### Band gaps of crystals of space group Amm2

Calculated with TPSS in Quantum ESPRESSO: band gaps for 10 crystals of space group Amm2. Relaxation of the structures was done earlier, with PBEsol. The mean atomic mass column comes from the formula, not from the calculations.

```
crystal	band gap (eV)	mean atomic mass (u)
WPN3	0.00	51.4
MoPN3	0.00	33.8
La2NiPdSi4	0.00	69.4
FeNiB2	0.00	34.0
CsBC7	0.43	25.3
KLaTi2O6	2.11	37.0
SrTiO3	2.14	36.7
BaCaTi2O6	2.32	36.9
BaSrO4	2.79	48.2
KLaHf2O6	3.77	63.1
```

In this set, mean atomic mass does not follow band gap in any clear way. Crystals that contain oxygen (5 of them) average 2.63 eV in band gap. The others average 0.09 eV.